Calculated with PBEsol in GPAW, the distance to the site's neighbours, change in volume per atom and maximum gap near the Fermi level of 11 zinc-doped crystals that contain arsenic are collected in the table below.

<table>
<tr><th>crystal</th><th>crystal structure</th><th>defect</th><th>mean distance to neighbours (Å)</th><th>change in volume (%)</th><th>max. gap near the Fermi level (eV)</th></tr>
<tr><td>AlGa3Sb2As2</td><td>P-4m2</td><td>Zn-doped, cell of 32 atoms</td><td>2.5765</td><td>-0.56</td><td>0.242</td></tr>
<tr><td>Al3Ga2InAs6</td><td>Pm</td><td>Zn-doped, cell of 24 atoms</td><td>2.4467</td><td>-0.51</td><td>0.762</td></tr>
<tr><td>GaAl3As4</td><td>P-43m</td><td>Zn-doped, cell of 32 atoms</td><td>2.4388</td><td>-0.29</td><td>1.217</td></tr>
<tr><td>Al2Ga3In2As7</td><td>Cm</td><td>Zn-doped, cell of 28 atoms</td><td>2.4381</td><td>-0.47</td><td>0.433</td></tr>
<tr><td>AlAs</td><td>wurtzite</td><td>Zn-doped, cell of 36 atoms</td><td>2.4378</td><td>-0.23</td><td>1.603</td></tr>
<tr><td>Al3Ga2As5</td><td>R3m</td><td>Zn-doped, cell of 30 atoms</td><td>2.4338</td><td>-0.36</td><td>0.841</td></tr>
<tr><td>AlGa2As3</td><td>P6_3mc</td><td>Zn-doped, cell of 36 atoms</td><td>2.4337</td><td>-0.32</td><td>0.584</td></tr>
<tr><td>Al3Ga4As7</td><td>C2</td><td>Zn-doped, cell of 28 atoms</td><td>2.4315</td><td>-0.39</td><td>1.002</td></tr>
<tr><td>AlGa5As6</td><td>P3m1</td><td>Zn-doped, cell of 36 atoms</td><td>2.4288</td><td>-0.34</td><td>0.399</td></tr>
<tr><td>GaAlAs2</td><td>P3m1</td><td>Zn-doped, −0.8% biaxial strain in the (0001) plane, cell of 36 atoms</td><td>2.4232</td><td>0.18</td><td>0.695</td></tr>
<tr><td>Al2AsP</td><td>R3m</td><td>Zn-doped, −1% biaxial strain in the (0001) plane, cell of 28 atoms</td><td>2.3975</td><td>0.44</td><td>1.056</td></tr>
</table>

Where change in volume per atom is larger, distance to the site's neighbours is usually smaller. Against the tendency, Zn-doped GaAl3As4 shows a larger change in volume per atom than Zn-doped Al3Ga4As7 (-0.29 % vs. -0.39 %), while its distance to the site's neighbours is larger (2.4388 Å vs. 2.4315 Å). At the top of the distance to the site's neighbours range sits Zn-doped AlGa3Sb2As2 with 2.5765 Å. At the bottom is Zn-doped Al2AsP with 2.3975 Å.